The following table gives calculated values of the density, minimum optical phonon frequency, bulk modulus and shear modulus for 8 crystals of space group Cm that contain carbon. All calculations were carried out with MACE-MPA-0 in MACE.

```
crystal     density (g/cm³)  min. optical phonon at Γ (cm⁻¹)  bulk modulus (GPa)  shear modulus (GPa)
Hf2Ta3WC6              14.0                               60              347.09                221.9
Hf2Ta3MoC6             12.9                               67              337.25                221.8
Hf2Ta3CrC6             12.6                               34              294.83                191.2
Ta3W3C5                15.0                               73              276.07                136.1
MoSi3C4                 4.3                              108              185.50                102.3
Zr2Hf4P5C               8.7                               45              137.77                 84.0
GeSn3C2                 6.3                               51               90.72                 29.3
Si3Ge3SnC               4.6                               72               62.07                 24.5
```

Where the bulk modulus was higher, the density was mostly higher too. This did not hold for Hf2Ta3MoC6 and Ta3W3C5. The bulk modulus of Hf2Ta3MoC6 was higher (337.25 GPa against 276.07 GPa), while its density was lower (12.9 g/cm³ against 15.0 g/cm³). It should be kept in mind that some of these crystals existed only on paper, and calculations of this kind did not establish whether each could be made.